This table holds the mean nearest-neighbour distance and minimum direct gap for 10 crystals of three elements. None of it is measured: the numbers were computed with B1WC, using VASP 6.6.1. The mean atomic mass is not a calculated result. It follows directly from the formula.

```
crystal          mean atomic mass (u)  mean nearest-neighbour distance (Å)  minimum direct gap (eV)
InCuSe2 (I-42d)                    84                                2.455                     0.73
HgZnTe2 (P3m1)                    130                                2.676                     0.93
MgHgTe2 (P3m1)                    120                                2.788                     1.08
AlCuS2 (Pmn2_1)                    39                                2.212                     1.45
AlAgSe2 (I-42d)                    73                                2.446                     2.22
ScCuSe2 (I-42d)                    67                                2.455                     2.37
TiZnN2 (P3m1)                      35                                1.971                     2.51
HfZnN2 (P3m1)                      68                                2.016                     3.85
ZrZnN2 (P3m1)                      46                                2.025                     3.94
MgTiO3 (R-3)                       24                                1.893                     5.22
```

There is a rough trend in the table: a larger mean nearest-neighbour distance mostly comes with a smaller minimum direct gap. Take MgHgTe2 (mean nearest-neighbour distance 2.788 Å, minimum direct gap 1.08 eV) and InCuSe2 (mean nearest-neighbour distance 2.455 Å, minimum direct gap 0.73 eV). The first has the larger mean nearest-neighbour distance, but its minimum direct gap is larger, which goes against the trend. Of all the entries, MgTiO3 has the largest minimum direct gap, at 5.22 eV, and InCuSe2 has the smallest, at 0.73 eV.